We calculated the in-plane Young's modulus and minimum direct gap of 6 sheets that contain selenium. The method was PBE, and the program was VASP 6.6.1.

| crystal | in-plane Young's modulus (N/m) | minimum direct gap (eV) |
|---|---|---|
| Sc2GeTe2Se2 | 85 | 0.8 |
| CdSnTeSe | 16 | 1.1 |
| TiSeS | 62 | 0.9 |
| GeSnTeSe | 27 | 1.0 |
| Sn2SeS3 | 62 | 1.2 |
| HgSnTeSe | 10 | 1.3 |

The minimum direct gap ranges from 0.8 eV for Sc2GeTe2Se2 to 1.3 eV for HgSnTeSe. The in-plane Young's modulus and the minimum direct gap tend to move in opposite ways. A higher in-plane Young's modulus usually comes with a smaller minimum direct gap. Compare Sn2SeS3 and GeSnTeSe: in-plane Young's modulus 62 N/m and 27 N/m, minimum direct gap 1.2 eV and 1.0 eV. Here the crystal with the higher in-plane Young's modulus has the larger minimum direct gap, against the trend.